The table lists elastic constant C33, density and elastic constant C13 for 8 crystals of space group R3m, calculated with PET-OMAD-S in UPET 0.3.1.

```json
[
  {"crystal": "TiWSiC", "C33 (GPa)": 338.32, "density (g/cm³)": 8.863, "C13 (GPa)": 153.01},
  {"crystal": "Nb3WMo3", "C33 (GPa)": 364.48, "density (g/cm³)": 10.629, "C13 (GPa)": 152.04},
  {"crystal": "Al3Ga2AsP4", "C33 (GPa)": 151.31, "density (g/cm³)": 3.347, "C13 (GPa)": 40.78},
  {"crystal": "Mg3BeSeS3", "C33 (GPa)": 118.22, "density (g/cm³)": 2.521, "C13 (GPa)": 39.79},
  {"crystal": "Ga5AsP4", "C33 (GPa)": 152.01, "density (g/cm³)": 4.413, "C13 (GPa)": 37.20},
  {"crystal": "AlIn4AsP4", "C33 (GPa)": 122.22, "density (g/cm³)": 4.571, "C13 (GPa)": 37.09},
  {"crystal": "Al2Ga5As4P3", "C33 (GPa)": 140.11, "density (g/cm³)": 4.360, "C13 (GPa)": 35.73},
  {"crystal": "Al3InSb4", "C33 (GPa)": 95.12, "density (g/cm³)": 4.663, "C13 (GPa)": 25.56}
]
```

The highest elastic constant C13 belongs to TiWSiC, at 153.01 GPa. The lowest belongs to Al3InSb4, at 25.56 GPa. As a tendency, elastic constant C33 is higher in crystals whose elastic constant C13 is higher. Against the tendency: elastic constant C13 39.79 GPa for Mg3BeSeS3 and 35.73 GPa for Al2Ga5As4P3, elastic constant C33 118.22 GPa and 140.11 GPa. The elastic constant C33 of Mg3BeSeS3 is thus lower despite its higher elastic constant C13. Crystals that contain aluminium (4 of them) average 34.79 GPa in elastic constant C13. The remaining crystals average 95.51 GPa.